Computed minimum direct gap, density, formation energy and effective hole mass across crystals of four elements

Here you will find 10 crystals of four elements together with their minimum direct gap, density, formation energy and effective hole mass. Every value comes from a PBEsol calculation run in VASP.

| crystal | minimum direct gap (eV) | density (g/cm³) | formation energy (eV/atom) | hole mass (mₑ) |
|---|---|---|---|---|
| LaIn2BiO6 (P-3m1) | 2.41 | 7.296 | −2.01 | 1.97 |
| Sr3Zr2SnO9 (P4/mmm) | 3.28 | 5.639 | −3.02 | 1.45 |
| KLaMgH6 (P3m1) | 2.81 | 3.389 | −0.38 | 0.98 |
| BaHf2PbO6 (Pm) | 3.91 | 9.317 | −3.07 | 0.67 |
| ZrTiSn2O6 (I4mm) | 2.22 | 5.839 | −2.45 | 0.47 |
| Zn3Be2Se4S (R3m) | 1.98 | 4.754 | −0.70 | 0.34 |
| AlGaIn3P5 (R3m) | 0.78 | 4.251 | −0.29 | 0.19 |
| Al4InSb2As3 (R3m) | 0.39 | 4.336 | −0.23 | 0.18 |
| Cs2Sn2Br3Cl3 (P4mm) | 0.71 | 3.883 | −1.40 | 0.15 |
| Cs2Pb2IBr5 (Cmmm) | 1.46 | 4.775 | −1.37 | 0.15 |

The mean effective hole mass is 1.14 mₑ for the 4 crystals that contain oxygen and 0.33 mₑ for all the others. Crystals with a larger effective hole mass tend to have a larger minimum direct gap as well, though not in every case. One exception is LaIn2BiO6. Its effective hole mass is larger than that of BaHf2PbO6 (1.97 mₑ against 0.67 mₑ), yet its minimum direct gap is smaller (2.41 eV against 3.91 eV).